Calculated band gaps of crystals of the CsCl type

Calculations with HSE06@PBE in GPAW give the band gaps for the 8 crystals of the CsCl type in the table below. The crystal structures used here had been relaxed beforehand with PBEsol. The mean atomic mass is fixed by the composition, so it is given here without any calculation.

```
crystal  mean atomic mass (u)  band gap (eV)
KCl                      37.3            6.5
CsI                     129.9            4.9
RbI                     106.2            4.5
NaBr                     51.4            4.1
CsH                      67.0            3.6
TlCl                    119.9            2.6
TlBr                    142.1            2.3
TlI                     165.6            1.9
```

The band gap is largest for KCl, at 6.5 eV, and smallest for TlI, at 1.9 eV. On the whole, the mean atomic mass is lower where the band gap is larger, although this is a tendency and not a strict rule. CsI and CsH go against the tendency. Although the band gap of CsI is larger (4.9 eV versus 3.6 eV), its mean atomic mass is higher than that of CsH (129.9 u versus 67.0 u).